### Hafnium-doped crystals and their calculated distance to the site's neighbours and density of states near the Fermi level

The table below lists the distance to the site's neighbours and density of states near the Fermi level of 7 hafnium-doped crystals, calculated with r2SCAN in VASP 6.6.1.

| crystal | crystal structure | defect | mean distance to neighbours (Å) | DOS within 0.4 eV of the Fermi level (states/eV per atom) |
|---|---|---|---|---|
| YB6 | Pm-3m | Hf-doped, cell of 56 atoms | 2.991 | 0.119 |
| TiC | rock salt | Hf-doped, cell of 32 atoms | 2.223 | 0.134 |
| TiSi2 | Fddd | Hf-doped, cell of 36 atoms | 2.729 | 0.336 |
| ScAl2 | cubic Laves | Hf-doped, cell of 24 atoms | 3.143 | 0.462 |
| TiTaAl2 | Cmmm | Hf-doped, cell of 36 atoms | 2.881 | 0.569 |
| TiPd2 | I4/mmm | Hf-doped, cell of 27 atoms | 2.916 | 0.593 |
| TaW | Cmmm | Hf-doped, cell of 32 atoms | 2.829 | 0.750 |

The density of states near the Fermi level ranges from 0.119 states/eV per atom for Hf-doped YB6 to 0.750 states/eV per atom for Hf-doped TaW. I see no clear relation between the density of states near the Fermi level and the distance to the site's neighbours in this table.